**Calculated band gap and effective electron mass of crystals that contain hydrogen**

The table lists the calculated band gap and effective electron mass of 12 crystals that contain hydrogen, obtained at the r2SCAN level with GPAW. The column of mean atomic masses derived from the formulas, not from the calculations.

| crystal | structure | mean atomic mass (u) | band gap (eV) | electron mass (mₑ) |
|---|---|---|---|---|
| Cs2HI | P4/mbm | 98 | 3.291 | 0.67 |
| KPH2 | P2_1/m | 18 | 2.498 | 0.67 |
| YH2Cl | P6/mmm | 32 | 0.658 | 0.64 |
| Ba2HI2F | P2_1/m | 91 | 3.962 | 0.61 |
| NaTeHO4 | P2_1/c | 31 | 3.065 | 0.56 |
| Rb3NaH4 | Fmm2 | 35 | 3.063 | 0.54 |
| CsHF2 | I4/mcm | 43 | 7.317 | 0.51 |
| Na3SiH7 | P4/mbm | 9 | 2.942 | 0.51 |
| CsBaH3 | cubic perovskite | 55 | 2.546 | 0.50 |
| CsCaH3 | cubic perovskite | 35 | 3.654 | 0.47 |
| SnAs2H5CI3 | Amm2 | 56 | 0.997 | 0.46 |
| NaCuH2S2 | Pccm | 25 | 2.034 | 0.41 |

The effective electron masses did not follow the band gaps in any evident way. Although the band gap of KPH2 (2.498 eV) was close to that of CsBaH3 (2.546 eV), their effective electron masses differed markedly, at 0.67 mₑ and 0.50 mₑ.